## Results for films that contain nitrogen: electron affinity, band gap and ionisation energy

Here we turn to 8 films that contain nitrogen. Their electron affinity, band gap and ionisation energy, as listed in the table, come from calculations with RPBE performed in VASP. The crystal structures had been relaxed beforehand with PBE.

| crystal | crystal structure | film | electron affinity (eV) | band gap (eV) | ionisation energy (eV) |
|---|---|---|---|---|---|
| Si3N4(0001) | P6_3/m | 5.9 Å | 3.75 | 2.27 | 6.019 |
| InN(110) | zinc blende | 3.6 Å | 4.12 | 1.17 | 5.290 |
| ScInN2(11-20) | – | 7 Å, Sc at the surface | 3.10 | 1.35 | 4.444 |
| BeSiN2(110) | I-42d | 10.1 Å | 3.54 | 2.44 | 5.978 |
| AlGa2N3(11-20) | P3m1 | 6.4 Å | 3.78 | 1.82 | 5.593 |
| YScIn2N4(11-20) | – | 7 Å, Y at the surface | 2.80 | 1.19 | 3.987 |
| ScN(110) | rock salt | 6.4 Å | 2.31 | 1.03 | 3.342 |
| Sc4AlInN6(010) | Cmmm | 13.4 Å | 3.17 | 0.45 | 3.626 |

A larger band gap generally goes along with a higher ionisation energy in this table. A comparison of ScInN2(11-20) with InN(110) runs the other way. With 1.35 eV against 1.17 eV, the band gap of ScInN2(11-20) is larger, while its ionisation energy, 4.444 eV against 5.290 eV, is lower. Consider InN(110) and YScIn2N4(11-20). Their band gap is practically the same, 1.17 eV against 1.19 eV, but their ionisation energy is not, at 5.290 eV against 3.987 eV. The 4 crystals that contain scandium have a mean band gap of 1.01 eV, compared with 1.93 eV for the rest.